Calculated with SevenNet-0 in SevenNet 0.13.0, the mean nearest-neighbour distance, transverse speed of sound and elastic constant C11 of 7 crystals that contain mercury are collected in the table below.

```
crystal	mean nearest-neighbour distance (Å)	transverse speed of sound (km/s)	C11 (GPa)
NaLiHg (P-6m2)	3.047	1.10	25.17
Hg3TeS2 (P3m1)	2.630	1.10	52.13
Mn2HgTe2Se (P3m1)	2.685	1.32	59.03
Hg3Se2S (I-4m2)	2.663	1.16	61.29
Mg3HgS4 (P3m1)	2.484	2.30	77.69
CaHgC2O6 (R-3)	1.519	1.73	122.50
Cd4HgO5 (I4/m)	2.360	2.06	170.48
```

Of all entries, NaLiHg reaches the largest mean nearest-neighbour distance (3.047 Å) and CaHgC2O6 the smallest (1.519 Å). As the elastic constant C11 increases, the mean nearest-neighbour distance mostly decreases. The tendency fails for Mn2HgTe2Se and Hg3TeS2. Although Mn2HgTe2Se has the higher elastic constant C11, 59.03 GPa against 52.13 GPa, its mean nearest-neighbour distance of 2.685 Å is larger than the 2.630 Å of Hg3TeS2.